**Electron affinity, minimum direct gap and ionisation energy of films with (101) faces**

The table below lists the electron affinity, minimum direct gap and ionisation energy of 13 films with (101) faces. All values were calculated with PBE in GPAW 26.7.0. A separate method, PBEsol, was used to relax the crystal structures before these calculations were made.

<table>
<tr><th>crystal</th><th>crystal structure</th><th>film</th><th>electron affinity (eV)</th><th>minimum direct gap (eV)</th><th>ionisation energy (eV)</th></tr>
<tr><td>InTe(101)</td><td>I4/mcm</td><td>5.4 Å</td><td>4.064</td><td>0.55</td><td>4.62</td></tr>
<tr><td>GaTlTe2(101)</td><td>I4/mcm</td><td>10.5 Å</td><td>4.111</td><td>0.93</td><td>4.62</td></tr>
<tr><td>InTlSe2(101)</td><td>I4/mcm</td><td>5.2 Å</td><td>3.216</td><td>1.56</td><td>4.65</td></tr>
<tr><td>Bi2SeO2(101)</td><td>I4/mmm</td><td>3.7 Å</td><td>3.155</td><td>1.90</td><td>4.77</td></tr>
<tr><td>NaInTe2(101)</td><td>I4/mcm</td><td>8.1 Å</td><td>3.817</td><td>1.19</td><td>4.93</td></tr>
<tr><td>PtS(101)</td><td>P4_2/mmc</td><td>9.0 Å</td><td>5.057</td><td>0.57</td><td>5.32</td></tr>
<tr><td>In2CdSe4(101)</td><td>I-42m</td><td>15.5 Å</td><td>4.636</td><td>0.90</td><td>5.54</td></tr>
<tr><td>TeO2(101)</td><td>P4_32_12</td><td>8.1 Å</td><td>3.683</td><td>2.34</td><td>6.02</td></tr>
<tr><td>HfGeO4(101)</td><td>I4_1/a</td><td>8.8 Å</td><td>2.859</td><td>3.42</td><td>6.19</td></tr>
<tr><td>ZnGa2S4(101)</td><td>I-42m</td><td>18.6 Å</td><td>4.321</td><td>1.95</td><td>6.27</td></tr>
<tr><td>Zr4HfO10(101)</td><td>I4/m</td><td>8.5 Å</td><td>2.652</td><td>3.85</td><td>6.45</td></tr>
<tr><td>HfO2(101)</td><td>P4_2/nmc</td><td>11.7 Å</td><td>2.538</td><td>4.37</td><td>6.75</td></tr>
<tr><td>TiO2(101)</td><td>I4_1/amd</td><td>10.5 Å</td><td>4.925</td><td>3.03</td><td>7.49</td></tr>
</table>

The minimum direct gap and the ionisation energy seem to follow each other: in most cases, a crystal with a larger minimum direct gap also has a higher ionisation energy. InTlSe2(101) and PtS(101) go against this tendency. InTlSe2(101) has the larger minimum direct gap of the two (1.56 eV against 0.57 eV), but its ionisation energy (4.65 eV) is lower than that of PtS(101) (5.32 eV).